This table contains calculated density of states near the Fermi level, mean nearest-neighbour distance and surface energy for 8 films with (111) faces. Method: PBEsol. Program: Quantum ESPRESSO 7.5.

```
crystal     crystal structure    film  DOS within 0.2 eV of the Fermi level (states/eV per atom)  mean nearest-neighbour distance (Å)  surface energy (J/m²)
W(111)                    bcc  14.6 Å                                                      0.437                                2.631                    3.8
Cr(111)                   bcc   8.9 Å                                                      0.904                                2.292                    3.8
Mo(111)                   bcc   6.3 Å                                                      1.056                                2.595                    3.5
Ir(111)                   fcc  13.3 Å                                                      1.103                                2.680                    2.6
Co(111)                   fcc   4.0 Å                                                      0.770                                2.362                    2.4
TiPt3(111)         Cu3Au type  11.3 Å                                                      0.444                                2.662                    2.0
AgPt3(111)         Cu3Au type   6.8 Å                                                      1.135                                2.751                    1.6
Au(111)                   bcc   8.4 Å                                                      0.372                                2.717                    1.2
```

The table shows a tendency for the mean nearest-neighbour distance to be smaller in crystals whose surface energy is higher. The tendency does not hold in every case. Compare W(111) and Co(111): the former has the higher surface energy (3.8 J/m² against 2.4 J/m²), but its mean nearest-neighbour distance is larger (2.631 Å against 2.362 Å). Cr(111) has the smallest mean nearest-neighbour distance in the table, at 2.292 Å. The largest mean nearest-neighbour distance, 2.751 Å, is found for AgPt3(111).